For 9 sheets that contain sulfur I computed the effective electron mass, effective hole mass and band gap with GLLB-SC in GPAW 26.7.0. The table gives the results. The crystal structures had been relaxed with r2SCAN+D3(BJ) before these calculations.

| crystal | form | electron mass (mₑ) | hole mass (mₑ) | band gap (eV) |
|---|---|---|---|---|
| ZnPS3 | 2 layers | 0.274 | 0.5 | 3.67 |
| Ga4Se3S | 2 layers | 0.254 | 3.0 | 2.77 |
| HfS2 | 2 layers | 0.484 | 0.3 | 2.37 |
| ZrS2 | 2 layers | 0.563 | 0.3 | 2.34 |
| W2MoSeS5 | 2 layers | 0.372 | 1.1 | 1.68 |
| W2TeS3 | 2 layers | 0.433 | 0.8 | 1.40 |
| SnSeS | 3 layers | 0.370 | 0.4 | 1.40 |
| Hf2TiS6 | 2 layers | 0.619 | 0.3 | 1.37 |
| TiPt2Se4S2 | 2 layers | 0.995 | 0.5 | 0.70 |

Most crystals with a larger effective electron mass have a smaller band gap. This does not hold for HfS2 and SnSeS. With 0.484 mₑ against 0.370 mₑ, HfS2 has the larger effective electron mass, yet its band gap is larger: 2.37 eV against 1.40 eV. ZnPS3 has the largest band gap in the table (3.67 eV), and TiPt2Se4S2 has the smallest band gap (0.70 eV).